### Calculated minimum direct gap, maximum zone-centre phonon frequency without LO shift and minimum optical phonon frequency of crystals of four elements

Using PBE as implemented in the unnamed plane-wave code, the minimum direct gap, maximum zone-centre phonon frequency without LO shift and minimum optical phonon frequency were calculated for 12 crystals of four elements. The results are shown below. Unlike the other columns, the mean atomic mass comes straight from the formula and not from the calculations.

```
crystal	minimum direct gap (eV)	max. phonon at Γ, no LO shift (cm⁻¹)	min. optical phonon at Γ (cm⁻¹)	mean atomic mass (u)
Mg3ZrSn2O9 (P-3m1)	1.6	889.3	-255	36.4
Cs2LiPb3I9 (P-3m1)	1.5	120.0	-151	135.8
Li2ZnSeO (P4/mmm)	0.4	484.4	-36	34.8
ZnPbTeSe (R3m)	1.4	175.7	25	119.8
MgZnCdTe3 (P3m1)	1.0	255.5	29	97.5
Zr2HfSnO8 (I-42m)	3.7	683.4	49	50.6
LaInCu2O4 (C2/m)	1.2	623.9	70	55.6
AlGaIn2O6 (Cm)	1.5	680.3	81	42.2
MgGaInO4 (R3m)	2.1	624.5	98	39.0
YScSi2O7 (C2)	4.9	1026.5	121	27.5
YAlGa4N6 (Cm)	2.1	704.0	137	39.9
ZrTiN2O (Cc)	1.8	796.1	147	36.6
```

The minimum direct gap ranges from 0.4 eV for Li2ZnSeO up to 4.9 eV for YScSi2O7. As a rule, the minimum direct gap and the maximum zone-centre phonon frequency without LO shift rise together here, although the rule need not hold for every pair. Not every pair follows this. Although Cs2LiPb3I9 has a larger minimum direct gap than Li2ZnSeO (1.5 eV against 0.4 eV), its maximum zone-centre phonon frequency without LO shift is lower (120.0 cm⁻¹ against 484.4 cm⁻¹). Splitting the table helps: the 3 crystals that contain zinc average 0.9 eV in minimum direct gap, while the others average 2.3 eV. The table reports imaginary phonon frequencies as negative numbers. When such a negative frequency appears, we conclude that the structure, as set up here, is not stable.